Calculations with WC in PySCF 2.15.1 give the minimum direct gaps shown here. The set holds 6 crystals that contain tellurium. The structures were relaxed beforehand with PBE, a different method. One column is different. The mean atomic mass comes from the formula, not from the calculations.

<table>
<tr><th>crystal</th><th>structure</th><th>minimum direct gap (eV)</th><th>mean atomic mass (u)</th></tr>
<tr><td>Ge4SnTe4S</td><td>Cm</td><td>0.361</td><td>95.2</td></tr>
<tr><td>GeSn4Te4Se</td><td>R3m</td><td>0.349</td><td>113.7</td></tr>
<tr><td>PbTe</td><td>rock salt</td><td>0.727</td><td>167.4</td></tr>
<tr><td>Ge2TeS</td><td>Cm</td><td>0.656</td><td>76.2</td></tr>
<tr><td>CsNaTe</td><td>P4/nmm</td><td>1.925</td><td>94.5</td></tr>
<tr><td>Pb3TeSe2</td><td>C2/m</td><td>0.457</td><td>151.2</td></tr>
</table>

Compare the two ends. CsNaTe shows the largest minimum direct gap, 1.925 eV. GeSn4Te4Se shows the smallest minimum direct gap, 0.349 eV. No clear link between minimum direct gap and mean atomic mass appears here.